# Band gaps across crystals of space group Pm

The table lists the band gaps of 8 crystals of space group Pm, calculated with LDA in GPAW. Before these calculations, each structure was relaxed with r2SCAN. The column for mean atomic mass is derived from the formula alone. Measured band gaps are usually larger than those from LDA. These results do not establish that each crystal can be made, and some of them exist only on paper.

<table>
<tr><th>crystal</th><th>band gap (eV)</th><th>mean atomic mass (u)</th></tr>
<tr><td>AlGaB4N6</td><td>2.8</td><td>18.7</td></tr>
<tr><td>GaAl3N4</td><td>3.6</td><td>25.8</td></tr>
<tr><td>Sc2ZnSnN4</td><td>0.8</td><td>41.3</td></tr>
<tr><td>MgZn2HgS4</td><td>1.1</td><td>60.5</td></tr>
<tr><td>Ga2In2SbAsP2</td><td>0.0</td><td>78.5</td></tr>
<tr><td>HfTaPd2Si4</td><td>0.0</td><td>85.6</td></tr>
<tr><td>In8As5P3</td><td>0.0</td><td>86.6</td></tr>
<tr><td>Pd2Pt2Si3Ge</td><td>0.0</td><td>95.0</td></tr>
</table>

The 3 crystals that contain nitrogen have a mean band gap of 2.4 eV, the others one of 0.2 eV. Crystals with a higher mean atomic mass mostly have a smaller band gap. One exception: GaAl3N4 has a higher mean atomic mass than AlGaB4N6 (25.8 u against 18.7 u), while its band gap is larger (3.6 eV against 2.8 eV).